# Table of change in volume per atom, distance to the site's neighbours and density of states near the Fermi level for point defects in crystals that contain silicon

Each row of the table is one of 10 point defects in crystals that contain silicon. The columns give the change in volume per atom, distance to the site's neighbours and density of states near the Fermi level. All entries were obtained with PBEsol in the unnamed code.

| crystal | crystal structure | defect | change in volume (%) | mean distance to neighbours (Å) | DOS within 0.4 eV of the Fermi level (states/eV per atom) |
|---|---|---|---|---|---|
| Si6GeC | R3m | Ga-doped, cell of 32 atoms | -0.385 | 2.285 | 0.1 |
| ZrHfSi2 | P2_1/m | Ga-doped, cell of 32 atoms | 0.499 | 2.716 | 0.3 |
| ZrPtSi2 | Pmn2_1 | Ir-doped, cell of 32 atoms | -0.202 | 2.522 | 0.3 |
| CoSi2 | fluorite | Ni-doped, cell of 48 atoms | -0.052 | 2.311 | 0.4 |
| ThSi2 | I4_1/amd | 25% La | 1.062 | 3.156 | 0.7 |
| Si3GeC | Cm | O-doped, cell of 30 atoms | -0.079 | 2.187 | 0.1 |
| Ti2SiGe | P2_1/m | Ta-doped, cell of 32 atoms | 0.179 | 2.638 | 0.5 |
| Co2NiSi6 | I4/mmm | Zn-doped, cell of 36 atoms | 0.691 | 2.403 | 0.3 |
| Ni8Si7Ge | Cm | 12.5% Ag | 4.725 | 2.588 | 0.3 |
| Hf5Si3 | P6_3/mcm | Sn-doped, cell of 48 atoms | 1.068 | 2.941 | 0.5 |

The change in volume per atom ranges from -0.385 % for Ga-doped Si6GeC to 4.725 % for Ni8Si7Ge with 12.5% Ag. Crystals with a larger change in volume per atom mostly have a larger distance to the site's neighbours as well. Ni-doped CoSi2 and Ir-doped ZrPtSi2 go against this tendency. Ni-doped CoSi2 has the larger change in volume per atom, -0.052 % against -0.202 %. Yet its distance to the site's neighbours is smaller, 2.311 Å against 2.522 Å.